Band gaps of crystals that contain arsenic from calculation

The following table gives the band gaps for 8 crystals that contain arsenic. These values come from LDA (VWN) calculations carried out in FLEUR MaX-R8.1. The crystal structures had been relaxed with PBE before these calculations. Mean atomic masses are obtained from the formula and are not results of the calculations. Band gaps calculated with LDA (VWN) are usually smaller than measured ones.

```
crystal               mean atomic mass (u)  band gap (eV)
GaInAs2 (P3m1)                       83.60           0.00
Nb2As3P (C2/m)                       73.59           0.00
GaAs (P4/mmm)                        72.32           0.00
Cu2As (P4/nmm)                       67.34           0.00
Al3Sb2As (P3m1)                      66.56           0.22
GaAlAs2 (P3m1)                       61.64           0.40
ZnGeAsP (I2_12_12_1)                 60.98           0.37
Ga5As2P3 (R3m)                       59.14           0.59
```

Where the band gap is larger, the mean atomic mass is usually lower. GaAlAs2 departs from this trend. Its band gap is larger than that of ZnGeAsP (0.40 eV against 0.37 eV), yet its mean atomic mass is higher (61.64 u against 60.98 u).